Below are band gap, density and volume per atom for 7 crystals of space group P4/mmm. They come from calculations with PBE+D4, carried out in CP2K 2026.2. The mean atomic mass column comes from the formulas, not from the calculations.

| crystal | band gap (eV) | density (g/cm³) | mean atomic mass (u) | volume per atom (Å³) |
|---|---|---|---|---|
| Rb2IBr | 3.218 | 4.0 | 94.4 | 39.669 |
| SrCaSbI | 0.000 | 4.5 | 94.1 | 34.960 |
| AgSe3 | 0.000 | 6.6 | 86.2 | 21.614 |
| CuSe3 | 0.000 | 6.0 | 75.1 | 20.910 |
| KAgCl2 | 1.470 | 3.5 | 54.5 | 25.788 |
| K2BrCl | 4.682 | 2.4 | 48.4 | 33.891 |
| Rb2SrZnF6 | 4.494 | 3.9 | 43.8 | 18.541 |

The density is highest for AgSe3, with 6.6 g/cm³, and lowest for K2BrCl, with 2.4 g/cm³. In most pairs of crystals, the one with the higher density has the smaller band gap. Rb2IBr and KAgCl2 go against this tendency. Rb2IBr has the higher density (4.0 g/cm³ against 3.5 g/cm³), yet its band gap is larger (3.218 eV against 1.470 eV).